## Computed bulk modulus, Debye temperature, band gap and density of states near the Fermi level across crystals of space group I4/mmm

For 6 crystals of space group I4/mmm, the bulk modulus, Debye temperature, band gap and density of states near the Fermi level were calculated with PBEsol, using SIESTA, and the results are collected in the table. Measured band gaps are usually larger than those calculated with PBEsol.

| crystal | bulk modulus (GPa) | elastic Debye temperature (K) | band gap (eV) | DOS within 0.2 eV of the Fermi level (states/eV per atom) |
|---|---|---|---|---|
| WSi2 | 229 | 616.0 | 0.0 | 0.08 |
| NbGe2 | 155 | 509.1 | 0.0 | 0.31 |
| TiAl3 | 112 | 688.3 | 0.0 | 0.43 |
| Al2Cu | 109 | 343.9 | 0.0 | 0.34 |
| Al3Ag | 92 | 322.1 | 0.0 | 0.34 |
| La2P | 66 | 261.4 | 0.0 | 1.27 |

Crystals with a higher bulk modulus tend to have a higher Debye temperature as well. The bulk modulus of WSi2 is higher than that of TiAl3, 229 GPa compared with 112 GPa, and still its Debye temperature is lower: 616.0 K for WSi2, 688.3 K for TiAl3. No crystal here exceeds WSi2 in bulk modulus, which reaches 229 GPa, and none falls below La2P, which comes to 66 GPa.